Below are linear thermal expansion coefficient at 300 K, electronic permittivity, transverse speed of sound and formation energy of 12 crystals of space group Pm-3m. All values come from PBEsol calculations in VASP 6.6.1.

| crystal | linear thermal expansion at 300 K (×10⁻⁶/K) | electronic relative permittivity | transverse speed of sound (km/s) | formation energy (eV/atom) |
|---|---|---|---|---|
| BaSr3F8 | 18 | 2.3 | 2.64 | −3.9446 |
| Sr3PbF8 | 19 | 2.6 | 2.44 | −3.5655 |
| Ca3PbF8 | 20 | 2.6 | 2.75 | −3.5488 |
| SrCa3O4 | 13 | 3.9 | 4.34 | −2.9681 |
| Ba4TeS3 | 16 | 5.4 | 2.24 | −1.9843 |
| CsK3Cl4 | 41 | 2.4 | 1.89 | −1.9565 |
| Ca4Te3Se | 17 | 6.6 | 2.50 | −1.7195 |
| Rb4I3Br | 44 | 2.8 | 1.25 | −1.6850 |
| ScAl3N4 | 9 | 6.6 | 6.89 | −1.4203 |
| Mg4Se3S | 17 | 6.3 | 3.46 | −1.3059 |
| K8TeSe3 | 28 | 3.4 | 1.84 | −1.0570 |
| Na8Se3S | 25 | 3.9 | 2.53 | −1.0432 |

The transverse speed of sound is highest for ScAl3N4, at 6.89 km/s, and lowest for Rb4I3Br, at 1.25 km/s. Where the linear thermal expansion coefficient at 300 K is larger, the transverse speed of sound is mostly lower. An exception: the linear thermal expansion coefficient at 300 K of Ca3PbF8 is larger than that of Ba4TeS3 (20 ×10⁻⁶/K against 16 ×10⁻⁶/K), whereas its transverse speed of sound is higher (2.75 km/s against 2.24 km/s).